For each of 11 point defects in crystals that contain lanthanum, the table gives the distance to the site's neighbours and change in volume per atom as calculated with PET-MAD-S 1.6 in UPET 0.3.1.

```
crystal     crystal structure                                                               defect  mean distance to neighbours (Å)  change in volume (%)
La                        hcp                    2.78% Y, +0.8% biaxial strain in the (0001) plane                            3.629                 0.432
LaB6                    Pm-3m                                           Sr-doped, cell of 28 atoms                            3.070                 0.364
LaZnPt2              P6_3/mmc                                           Al-doped, cell of 24 atoms                            2.579                 0.171
LaHg                   P4/mmm                      12.5% Cd, +3% biaxial strain in the (001) plane                            3.612                 0.153
La2Hf3CN4                R-3m                                                              8.33% O                            2.329                 0.040
NaLaMg4Bi4               P2/m                                                             12.5% Te                            3.181                −0.048
La2Pt2O7                Fd-3m                                           Bi-doped, cell of 44 atoms                            2.483                −0.302
LaTl3              Cu3Au type                                           Hg-doped, cell of 32 atoms                            3.409                −0.340
LaAu                     Cmcm  Cu-doped, −0.5% biaxial strain in the (001) plane, cell of 24 atoms                            3.105                −0.610
La2Zn17                  R-3m                                           Ca-doped, cell of 38 atoms                            3.289                −0.697
LaRu3B2                P6/mmm                                                                25% Y                            3.163                −0.943
```

Of all the entries, La with 2.78% Y has the largest change in volume per atom, at 0.432 %. The smallest change in volume per atom, −0.943 %, is found for LaRu3B2 with 25% Y. The change in volume per atom does not follow the distance to the site's neighbours in any clear way here.